Calculated band gap and volume per atom of crystals that contain yttrium

The table summarizes PBEsol results from Quantum ESPRESSO 7.5 for the band gap and volume per atom of 6 crystals that contain yttrium.

```
crystal	structure	band gap (eV)	volume per atom (Å³)
YZn2	P6_3/mmc	0.0	18.1
YSc2In2N5	I4mm	0.5	12.4
Y2AlGaN4	Cmmm	0.6	12.3
YBi3Cl12	Im-3m	2.1	38.0
YTaO4	I-4m2	2.6	14.5
LiYO2	P2_1/c	4.2	12.8
```

Within this table, the band gap and the volume per atom show no clear relation to each other. Among these crystals, YBi3Cl12 has the largest volume per atom at 38.0 Å³, while Y2AlGaN4 has the smallest at 12.3 Å³.